The table lists 10 crystals that contain oxygen with their maximum zone-centre phonon frequency without LO shift, band gap, volume per atom and minimum optical phonon frequency. I calculated all values with PBEsol in VASP 6.6.1.

| crystal | structure | max. phonon at Γ, no LO shift (cm⁻¹) | band gap (eV) | volume per atom (Å³) | min. optical phonon at Γ (cm⁻¹) |
|---|---|---|---|---|---|
| NaLaMoO5 | P4/nmm | 874.26 | 2.955 | 15.75 | -74 |
| TlTcO4 | I4_1/a | 902.55 | 2.204 | 17.45 | 41 |
| ZrGe2SnO6 | R3m | 774.01 | 2.202 | 13.97 | 83 |
| AlGa2InO6 | P-3m1 | 676.56 | 2.151 | 10.69 | 97 |
| Ti2GePbO6 | P4mm | 790.81 | 1.280 | 12.94 | 14 |
| CrAuO2 | R-3m | 617.53 | 0.475 | 11.76 | 113 |
| Sr2NbPbO6 | P4/mmm | 738.92 | 0.000 | 14.63 | -198 |
| BaNb2PbO6 | P4/mmm | 579.21 | 0.000 | 13.38 | -35 |
| TiVO3 | cubic perovskite | 659.80 | 0.000 | 10.91 | -200 |
| Y4O | Pm-3m | 275.63 | 0.000 | 23.19 | 146 |

Crystals with a higher maximum zone-centre phonon frequency without LO shift mostly have a larger band gap as well, though not in every case. Sr2NbPbO6 and CrAuO2 do not fit the tendency. With 738.92 cm⁻¹ against 617.53 cm⁻¹, Sr2NbPbO6 has the higher maximum zone-centre phonon frequency without LO shift, while its band gap of 0.000 eV is smaller than the 0.475 eV of CrAuO2. Mean band gap: 0.427 eV for the 3 crystals that contain lead, 1.427 eV for all others. I list imaginary phonon frequencies as negative values. Any negative entry therefore means the structure is not stable as given.